Mean nearest-neighbour distance and surface energy calculated for films that contain zinc

For 8 films that contain zinc, the mean nearest-neighbour distance and surface energy are given in the following table. The values were obtained from calculations with PET-MAD-S 1.6+D3(BJ) in UPET 0.3.1.

\begin{tabular}{lrrrr}
\hline
crystal & crystal structure & film & mean nearest-neighbour distance (Å) & surface energy (J/m²) \\
\hline
Zn2BeHg2Te5(11-20) & R3m & 4.4 Å & 2.5726 & 0.305 \\
KZnP(11-20) & P6\_3/mmc & 4.0 Å & 2.5435 & 0.670 \\
ZnHgTeSe(11-20) & R3m & 8.8 Å & 2.5423 & 0.268 \\
ZnSnAsP(010) & Cc & 12.2 Å & 2.4131 & 0.883 \\
Zn4CdSe4S(100) & Imm2 & 4.0 Å & 2.3482 & 0.490 \\
Zn3Se2S(11-20) & P3m1 & 8.0 Å & 2.3335 & 0.598 \\
MgZnO2(11-20) & P3m1 & 8.2 Å & 1.9162 & 1.570 \\
ZnGeN2(100) & Pna2\_1 & 10.9 Å & 1.8427 & 2.073 \\
\hline
\end{tabular}

It can be seen that surface energy and mean nearest-neighbour distance mostly run in opposite directions: the crystals with a higher surface energy usually have a smaller mean nearest-neighbour distance. The trend does not hold everywhere. Compared with Zn4CdSe4S(100), KZnP(11-20) has a higher surface energy (0.670 J/m² against 0.490 J/m²), but its mean nearest-neighbour distance is larger (2.5435 Å against 2.3482 Å). A further exception is found for ZnSnAsP(010) and Zn3Se2S(11-20). The higher surface energy is held by ZnSnAsP(010) (0.883 J/m² against 0.598 J/m²), yet its mean nearest-neighbour distance is larger: 2.4131 Å compared with 2.3335 Å for Zn3Se2S(11-20).